Each of the 12 crystals of space group Imm2 below appears with its minimum direct gap and effective hole mass, computed with mBJ in VASP 6.6.1. The crystal structures were relaxed with PBEsol before these calculations.

```
crystal,minimum direct gap (eV),hole mass (mₑ)
Al2GaSb3,1.628,0.2
Mg2CdSnO4,2.809,0.5
Mg2Zn3O5,3.210,1.5
CdHg2S3,1.245,0.3
Si2GeSn3N8,1.910,0.9
YScAl2O6,5.018,1.5
HfTiPb2O6,3.448,0.6
Zn2CdSnO4,2.462,0.5
TiSnPb2O6,2.966,0.8
CsInP2S6,1.927,1.0
ZrHfTi2O8,3.469,2.3
In2BAsP2,1.324,0.2
```

Among these crystals, the largest minimum direct gap belongs to YScAl2O6, at 5.018 eV, and the smallest to CdHg2S3, at 1.245 eV. Where the minimum direct gap is larger, the effective hole mass is in most cases larger too.

For Mg2CdSnO4 and Si2GeSn3N8, the tendency is reversed. Although Mg2CdSnO4 has the larger minimum direct gap (2.809 eV against 1.910 eV), its effective hole mass of 0.5 mₑ is smaller than that of Si2GeSn3N8, 0.9 mₑ. A mean minimum direct gap of 3.340 eV holds for the 7 crystals that contain oxygen, against 1.607 eV for all others. A close match in minimum direct gap does not mean a close match in effective hole mass: HfTiPb2O6 and ZrHfTi2O8 have 3.448 eV and 3.469 eV, but 0.6 mₑ and 2.3 mₑ. These results say nothing about whether each crystal can be made. Several exist only on paper.